The mean nearest-neighbour distance and surface energy of films that contain silver

The table below lists the mean nearest-neighbour distance and surface energy of 12 films that contain silver, all calculated with PET-MAD-S 1.6 in UPET 0.3.1.

```
crystal           crystal structure    film  mean nearest-neighbour distance (Å)  surface energy (J/m²)
TaAg(001)                    P4/nmm  18.1 Å                               2.8034                    4.5
AgPt(10-10)                    R-3m   4.9 Å                               2.6751                    1.5
CuAg(11-20)                    R-3m   4.1 Å                               2.5710                    1.3
Ag2Pd(001)                     Immm   8.6 Å                               2.7837                    1.2
Ag3Pd(100)                     Pnnm  10.0 Å                               2.8059                    1.1
AgAu(11-20)                 WC type   7.1 Å                               2.7931                    1.1
Y4InAgHg2(11-20)               R-3m  12.9 Å                               3.1287                    1.0
SrAg4As2(10-11)                R-3m   7.9 Å                               2.6639                    1.0
GaAgSe2(110)                  I-42d   8.4 Å                               2.4270                    0.4
InAgBi(010)                    Imm2   4.2 Å                               2.9992                    0.3
LiAgCl2(10-10)                 R-3m   5.4 Å                               2.4256                    0.3
AgCl(001)                 rock salt  10.9 Å                               2.7127                    0.2
```

The largest mean nearest-neighbour distance in the table belongs to Y4InAgHg2(11-20) (3.1287 Å), the smallest to LiAgCl2(10-10) (2.4256 Å). If one sorts the table by surface energy, the mean nearest-neighbour distance shows no clear pattern along the list.